Calculated formation energy and volume per atom of crystals of space group Cm

The table below gives the formation energy and volume per atom of 12 crystals of space group Cm, calculated with LDA in SIESTA 5.4.2. Unlike the other values, the mean atomic mass is fixed by the formula and was not calculated.

```
crystal        formation energy (eV/atom)  volume per atom (Å³)  mean atomic mass (u)
Sn2Pb2SeS3                          -0.61                25.137                 103.4
Bi3Sb3Te6SeS2                       -0.29                29.329                 126.7
KZrTiSnO6                           -2.63                19.093                  39.3
CoMoSe2S2                           -0.54                17.260                  62.8
AlGa5As2P4                          -0.41                20.720                  54.1
W2MoSe3S3                           -0.85                18.330                  88.5
Ga3InAs2P2                          -0.32                22.451                  67.0
Cd3Te2S                             -0.39                30.138                 104.1
MgHg3Se2S2                          -0.56                25.812                 106.0
TaWS4                               -1.22                17.346                  82.2
Sc2InBiO6                           -2.81                12.238                  51.0
GaSb2AsP2                            0.13                26.182                  75.0
```

On the whole, a larger volume per atom goes with a higher formation energy. Compare KZrTiSnO6 with CoMoSe2S2: the volume per atom is 19.093 Å³ for KZrTiSnO6 and 17.260 Å³ for CoMoSe2S2, so larger for KZrTiSnO6, whereas the formation energy of KZrTiSnO6, -2.63 eV/atom, is lower than that of CoMoSe2S2, -0.54 eV/atom.

Another exception is found for Sn2Pb2SeS3 and AlGa5As2P4. Of the two, Sn2Pb2SeS3 has the larger volume per atom, at 25.137 Å³ against 20.720 Å³, but its formation energy (-0.61 eV/atom) is lower than that of AlGa5As2P4 (-0.41 eV/atom). The values of volume per atom span the interval between Sc2InBiO6, with 12.238 Å³, and Cd3Te2S, with 30.138 Å³.